Shear modulus, Poisson's ratio, elastic constant C12 and elastic constant C44 of crystals of space group I-42d

For 15 crystals of space group I-42d we calculated the shear modulus, Poisson's ratio, elastic constant C12 and elastic constant C44 with MACE-MPA-0 in MACE, and the table collects those values.

```
crystal  shear modulus (GPa)  Poisson's ratio  C12 (GPa)  C44 (GPa)
GaAgO2                    13             0.43      102.5       13.4
Si2SnC                    18             0.40       87.4       28.1
CdSnAs2                   14             0.36       43.7       19.3
AgGaS2                    19             0.35       52.8       27.8
Si2GeC                    39             0.35      102.8       55.3
ZnCdTe2                   16             0.32       33.9       23.4
Ga2SiSe                   23             0.31       44.2       28.3
LiGaS2                    24             0.28       28.4       35.3
B2CS                     123             0.25      121.5      162.6
GeSe2                     11             0.25        2.7       17.1
MgCl2                      4             0.24        1.8        4.4
GeS2                      15             0.23        0.4       21.3
SnS2                       8             0.21       −0.9       13.9
GeO2                      19             0.20       −9.2       18.3
SiO2                      30             0.07      −40.7       21.2
```

So elastic constant C12 and Poisson's ratio tend to rise together, and a higher elastic constant C12 generally means a higher Poisson's ratio. Against the trend, B2CS has a higher elastic constant C12 than CdSnAs2, 121.5 GPa against 43.7 GPa, and a Poisson's ratio that is lower, 0.25 against 0.36. In the series GeO2 0.20, GeS2 0.23, GeSe2 0.25, one element is swapped for the next one down its group, and the Poisson's ratio increases at each step.